The table lists the density of states near the Fermi level, mean nearest-neighbour distance and work function of 7 films that contain titanium. All values were calculated with PBEsol in GPAW.

| crystal | crystal structure | film | DOS within 0.2 eV of the Fermi level (states/eV per atom) | mean nearest-neighbour distance (Å) | work function (eV) |
|---|---|---|---|---|---|
| Hf4TiC5(100) | C2/m | 9.3 Å | 0.50 | 2.15 | 3.819 |
| Ti3MoN2(010) | Imm2 | 6.2 Å | 1.00 | 2.00 | 3.609 |
| TiMoN(110) | I4_1md | 5.9 Å | 0.95 | 1.96 | 3.593 |
| TiN(110) | rock salt | 6.0 Å | 0.52 | 2.01 | 3.326 |
| TiNbSi4(010) | Amm2 | 3.5 Å | 0.97 | 2.47 | 4.703 |
| Ti2N(001) | rutile | 7.5 Å | 0.93 | 1.99 | 3.203 |
| TiSi(100) | Cmmm | 3.6 Å | 1.27 | 2.68 | 3.794 |

The work function and the mean nearest-neighbour distance tend to rise together. Where the work function is larger, the mean nearest-neighbour distance is mostly larger too. Hf4TiC5(100) and TiSi(100) go against this tendency. The work function of Hf4TiC5(100) is larger, 3.819 eV against 3.794 eV. Yet its mean nearest-neighbour distance is smaller, 2.15 Å against 2.68 Å.